Below you'll find the lattice parameter a and formation energy of 12 crystals of space group Imma. Everything was calculated in VASP at the PBE+U level.

| crystal | a (Å) | formation energy (eV/atom) |
|---|---|---|
| InNiHgO4 | 6.31 | -1.189 |
| LiCoSnO4 | 5.84 | -1.892 |
| RbLiMnF6 | 7.03 | -2.785 |
| MnFeAg2F7 | 7.61 | -2.235 |
| CsMn2F5 | 6.72 | -2.899 |
| RbInCoF6 | 7.50 | -2.754 |
| CoAg2PdF7 | 8.06 | -1.687 |
| RbMnHgF6 | 7.38 | -2.536 |
| VGaAgO4 | 6.16 | -1.821 |
| CsMnPtF5 | 6.89 | -2.418 |
| Na2Ni2F7 | 7.24 | -2.470 |
| MnAlNiO4 | 5.77 | -2.224 |

Of all the crystals listed, CoAg2PdF7 comes out with the largest lattice parameter a, 8.06 Å, while MnAlNiO4 has the smallest, 5.77 Å. Sorting by formation energy doesn't put lattice parameter a in any recognisable order here. MnFeAg2F7 and MnAlNiO4 show that matching formation energy doesn't mean matching lattice parameter a: -2.235 eV/atom and -2.224 eV/atom for formation energy, but 7.61 Å and 5.77 Å for lattice parameter a.